# Calculated mean nearest-neighbour distance and density for crystals of space group Imma

The table lists 16 crystals of space group Imma with their mean nearest-neighbour distance and density, calculated with PET-OMAD-S in UPET 0.3.1. The mean atomic mass was obtained from the chemical formula rather than from the calculations.

| crystal | mean nearest-neighbour distance (Å) | mean atomic mass (u) | density (g/cm³) |
|---|---|---|---|
| AlPtPb | 2.72 | 143.09 | 12.386 |
| MgPtPb | 2.76 | 142.19 | 11.608 |
| Hf4SiC | 2.33 | 125.68 | 11.172 |
| ZrTaMn | 2.63 | 109.04 | 10.845 |
| KHg2 | 3.16 | 146.76 | 8.129 |
| AlCuAg | 2.58 | 66.13 | 7.665 |
| Cd3SnTe4 | 3.00 | 120.79 | 7.217 |
| In2AsP | 2.74 | 83.88 | 6.486 |
| LaGaSe3 | 2.65 | 89.11 | 5.961 |
| ZnAlInO4 | 1.97 | 38.74 | 5.802 |
| Zr4SiC | 2.35 | 67.50 | 5.724 |
| MgGa2O4 | 1.91 | 32.54 | 5.309 |
| Mg3ZnTeSe3 | 2.71 | 62.85 | 4.906 |
| CdNiO4 | 1.73 | 39.18 | 4.500 |
| Ti4SiC | 2.19 | 38.59 | 4.236 |
| TiSnS4 | 2.45 | 49.14 | 3.876 |

The largest mean nearest-neighbour distance belongs to KHg2, at 3.16 Å. The smallest belongs to CdNiO4, at 1.73 Å. A larger mean nearest-neighbour distance tends to go with a higher mean atomic mass in this table. Mg3ZnTeSe3 and Hf4SiC go against this tendency: Mg3ZnTeSe3 has the larger mean nearest-neighbour distance (2.71 Å against 2.33 Å), yet its mean atomic mass, 62.85 u, is lower than that of Hf4SiC, 125.68 u. MgPtPb and In2AsP have nearly the same mean nearest-neighbour distance, 2.76 Å and 2.74 Å, but clearly different mean atomic masses, 142.19 u and 83.88 u. Replacing one element by the next one down its group does not shift the mean nearest-neighbour distance the same way each time: Ti4SiC 2.19 Å, Zr4SiC 2.35 Å, Hf4SiC 2.33 Å.